Calculated density and volume per atom for crystals of space group P-4m2 that contain oxygen

We ran PBE calculations in VASP 6.6.1 for 7 crystals of space group P-4m2 that contain oxygen. The table shows the resulting density and volume per atom. The mean atomic mass is not a calculated result. It follows from the formula.

| crystal | density (g/cm³) | volume per atom (Å³) | mean atomic mass (u) |
|---|---|---|---|
| Mg2BeSeO2 | 3.47 | 13.45 | 28.10 |
| GeSb3O2 | 5.93 | 21.94 | 78.32 |
| Zn2SbO3 | 5.93 | 14.03 | 50.09 |
| TlPO2 | 7.03 | 15.80 | 66.84 |
| Bi2Te2O | 7.68 | 29.79 | 137.83 |
| HfSnO4 | 8.60 | 11.62 | 60.20 |
| Ta2GeO | 10.12 | 18.49 | 112.63 |

Of all crystals in the table, Bi2Te2O has the largest volume per atom (29.79 Å³). HfSnO4 has the smallest volume per atom (11.62 Å³). Compare the mean atomic mass and volume per atom columns. Mostly, where the mean atomic mass is higher, the volume per atom is larger too. The trend is not strict. For HfSnO4 the mean atomic mass is 60.20 u, for Mg2BeSeO2 it is 28.10 u. So HfSnO4 has the higher mean atomic mass. But the volume per atom of HfSnO4 (11.62 Å³) is smaller than that of Mg2BeSeO2 (13.45 Å³). Volumes from PBE are usually a little too large. So the densities are a little too low.